**Calculated mean nearest-neighbour distance and density of crystals that contain gallium**

For 8 crystals that contain gallium, the mean nearest-neighbour distance and density were calculated with SCAN using VASP 6.6.1. The results are given in the table.

| crystal | structure | mean nearest-neighbour distance (Å) | density (g/cm³) |
|---|---|---|---|
| Ga4AsN3 | P-43m | 2.053 | 5.95 |
| GaIn3As3N | Pm | 2.317 | 5.84 |
| GaMo3 | Pm-3n | 2.539 | 9.90 |
| GaInAs2 | Pmn2_1 | 2.493 | 5.47 |
| Al2GaN3 | P3m1 | 1.895 | 4.28 |
| GaInTe2 | P4/mmm | 2.993 | 6.60 |
| AlGaBi2 | P3m1 | 2.748 | 6.66 |
| AlGaPN | Pmm2 | 2.063 | 3.91 |

The density tends to increase with the mean nearest-neighbour distance: crystals whose mean nearest-neighbour distance is larger mostly have a higher density. One deviation concerns GaInAs2 and Ga4AsN3: with 2.493 Å against 2.053 Å, GaInAs2 has the larger mean nearest-neighbour distance, yet its density, 5.47 g/cm³, is lower than the 5.95 g/cm³ of Ga4AsN3.